# Crystals that contain selenium: bulk modulus, Young's modulus and density

Calculations with Stillinger-Weber in LAMMPS 22 Jul 2025 give the bulk modulus, Young's modulus and density for the 17 crystals that contain selenium in the table below.

```
crystal	structure	bulk modulus (GPa)	Young's modulus (GPa)	density (g/cm³)
Hg6TeSe3S2	P3m1	53.5	49.2	8.1
Cd2Hg6Te6SeS	R3m	45.8	45.8	7.5
Zn4Cd8Te4Se3S5	P1	59.6	77.7	5.4
Zn5CdTe3Se3	P31m	68.2	78.2	5.6
ZnCd2HgSe3S	Pm	59.1	76.0	6.1
Zn3CdTeSe2S	Cm	69.1	83.2	5.3
Zn6CdHgSe8	Cm	62.2	71.5	5.8
Cd4HgTe2Se3	Cm	48.3	60.6	6.3
Zn3CdTeSe2S	Pmm2	71.6	88.8	5.3
Zn2CdTe2Se	I-4m2	55.9	62.6	5.7
Hg4TeSeS2	P1	56.2	52.4	8.0
Cd7SeS6	R3m	59.9	97.9	5.0
Cd4HgSe2S3	R3m	58.1	84.4	5.8
Cd4Te2SeS	Amm2	48.2	64.7	5.7
Cd2Hg2Te3Se	P3m1	44.5	47.7	7.0
ZnHg3Se2S2	Cm	63.5	63.0	7.3
ZnCd3Te2Se2	Pm	52.4	66.5	5.8
```

If we compare two crystals, the one with the higher density will in most cases have the lower Young's modulus. One exception: ZnCd2HgSe3S has a higher density than Zn2CdTe2Se (6.1 g/cm³ against 5.7 g/cm³), while its Young's modulus is higher (76.0 GPa against 62.6 GPa). The Young's modulus ranges from 45.8 GPa for Cd2Hg6Te6SeS up to 97.9 GPa for Cd7SeS6.